## Crystals of space group R-3m that contain nitrogen: calculated band gaps

For 16 crystals of space group R-3m that contain nitrogen, band gaps were computed using HSE06 in VASP, and the results are collected below. Structures used here were first relaxed at the PBEsol level. Mean atomic mass follows from the chemical formula alone and is given for comparison.

\begin{tabular}{lrr}
\hline
crystal & mean atomic mass (u) & band gap (eV) \\
\hline
MgCN2 & 16 & 4.998 \\
CdCN2 & 38 & 3.626 \\
Ca2NCl & 32 & 3.496 \\
InAlN2 & 42 & 3.166 \\
ScInN2 & 47 & 3.127 \\
Sr2IN & 79 & 2.895 \\
YAlIn2N4 & 50 & 2.675 \\
Sc2AlInN4 & 36 & 2.568 \\
Ge3Sn3N8 & 49 & 2.107 \\
Ba2NCl & 81 & 1.888 \\
Y2ScInN4 & 49 & 1.821 \\
Zr3Hf3N8 & 66 & 1.719 \\
YSc2InN4 & 44 & 1.718 \\
Y2ScGaN4 & 44 & 1.568 \\
YAl3N4 & 28 & 1.341 \\
Sc4GaN5 & 32 & 1.331 \\
\hline
\end{tabular}

Between Sc4GaN5 (1.331 eV) and MgCN2 (4.998 eV) lies the whole spread of band gap in this table. No clear relation between band gap and mean atomic mass shows up in this table.